# Electron affinity, minimum direct gap and ionisation energy for a set of sheets that contain tellurium

Each row is one of 7 sheets that contain tellurium. The columns give the electron affinity, minimum direct gap and ionisation energy. These were calculated in VASP with HSE06. The crystal structures were relaxed beforehand with a different method, PBE+D3(BJ).

```
crystal	form	electron affinity (eV)	minimum direct gap (eV)	ionisation energy (eV)
GaGeTe	2 layers	3.81	1.21	5.0
As2Te3	single layer	4.04	1.20	5.1
ZnPTe3	single layer	4.07	1.21	5.3
Bi2Te2Se	parallel, Te over Se	4.48	0.87	5.3
BiSb3Te2Se4	2 layers	4.60	0.85	5.4
Sc2Te3	3 layers	4.60	1.83	5.5
Bi4Te3Se3	2 layers	4.65	0.93	5.5
```

Among the crystals, 3 contain selenium. On average, their ionisation energy is 5.4 eV. The remaining crystals average 5.2 eV. Crystals with a larger electron affinity mostly have a higher ionisation energy.